Table of lattice parameter c and mean nearest-neighbour distance for crystals of space group I-42d

For 12 crystals of space group I-42d, the lattice parameter c and mean nearest-neighbour distance given here come from PBEsol+D3(BJ) calculations run in GPAW.

```
crystal  c (Å)  mean nearest-neighbour distance (Å)
InAlN2    9.16                                1.955
MgSiP2    9.90                                2.305
MgSiAs2  10.43                                2.403
MgGeP2   10.43                                2.365
AgGaS2   10.45                                2.336
GaAlP2   10.88                                2.352
AlAgSe2  10.90                                2.433
GaAgSe2  11.00                                2.453
ZnSnP2   11.18                                2.376
ZnSnAs2  11.62                                2.466
AlAgTe2  11.96                                2.630
AlAuTe2  12.09                                2.629
```

AlAgTe2 has the largest mean nearest-neighbour distance in the table (2.630 Å), and InAlN2 has the smallest mean nearest-neighbour distance (1.955 Å). A larger mean nearest-neighbour distance generally goes with a larger lattice parameter c across these crystals. The tendency does not hold for MgSiAs2 and GaAlP2. With a larger mean nearest-neighbour distance (2.403 Å against 2.352 Å), MgSiAs2 still has a smaller lattice parameter c (10.43 Å against 10.88 Å).